Here are 14 crystals of space group P-3m1 with their lattice parameter a, elastic constant C33 and shear modulus. None of these numbers were measured. They come from LDA calculations run in CP2K 2026.2.

| crystal | a (Å) | C33 (GPa) | shear modulus (GPa) |
|---|---|---|---|
| CdH2O2 | 3.4803 | 76.1 | 27 |
| CaH2O2 | 3.5214 | 71.0 | 26 |
| Al2SeS | 3.6052 | 37.4 | 20 |
| Ga2SeS | 3.6342 | 37.9 | 21 |
| In2S3 | 3.7640 | 40.8 | 22 |
| Sc2Ge2Se5 | 3.8412 | 62.7 | 26 |
| SiGe | 3.8611 | 200.2 | 59 |
| In2Se2S | 3.8723 | 35.3 | 15 |
| Al2Cd2Se5 | 3.9142 | 54.7 | 20 |
| Ge2Sb2Se5 | 3.9599 | 67.7 | 36 |
| Sn6SeS5 | 4.0496 | 92.7 | 37 |
| Pb6SeS5 | 4.1283 | 92.1 | 36 |
| BiSe | 4.1896 | 57.1 | 26 |
| SbTe | 4.2935 | 59.5 | 29 |

At the top for elastic constant C33 stands SiGe, with 200.2 GPa. At the bottom stands In2Se2S, with 35.3 GPa. As a rule, the shear modulus goes up with the elastic constant C33. It is a tendency, not a law. The tendency does not hold for CaH2O2 and SbTe. With 71.0 GPa against 59.5 GPa, CaH2O2 has the higher elastic constant C33, but with 26 GPa against 29 GPa, its shear modulus is lower. Group the crystals by whether they contain germanium. The 3 that do have a mean elastic constant C33 of 110.2 GPa. The others have 59.5 GPa.